# Crystals of space group Pm-3m compared by formation energy, elastic constant C11, Debye temperature and elastic constant C44

What follows is a table of 8 crystals of space group Pm-3m, each given with its formation energy, elastic constant C11, Debye temperature and elastic constant C44. None of these figures was measured: they come from calculations with r2SCAN, carried out in the unnamed plane-wave code.

```
crystal,formation energy (eV/atom),C11 (GPa),elastic Debye temperature (K),C44 (GPa)
Ca3GeP,-0.6853,89.73,333.13,17.5
Sn3PbSe4,-0.4651,133.21,234.75,18.6
Ti3AlC,-0.6987,337.00,686.22,94.7
GaCd3C,0.7534,84.49,172.12,13.6
Ca3TaO4,-2.5488,305.24,540.47,72.1
La3AlN,-0.8910,137.15,311.43,42.1
Ca3GeAs,-0.6267,85.54,289.35,14.3
Sn3PbS4,-0.4661,141.09,268.01,20.1
```

Of all the entries, GaCd3C shows the highest formation energy and Ca3TaO4 the lowest: 0.7534 eV/atom against -2.5488 eV/atom. The table points to an inverse tendency: the formation energy mostly declines as the Debye temperature grows. One departure from the rule concerns Ca3GeP and La3AlN. Although Ca3GeP has the higher Debye temperature (333.13 K, compared with 311.43 K), its formation energy of -0.6853 eV/atom is higher than the -0.8910 eV/atom of La3AlN. The 3 crystals that contain calcium have a mean formation energy of -1.2869 eV/atom, the others one of -0.3535 eV/atom.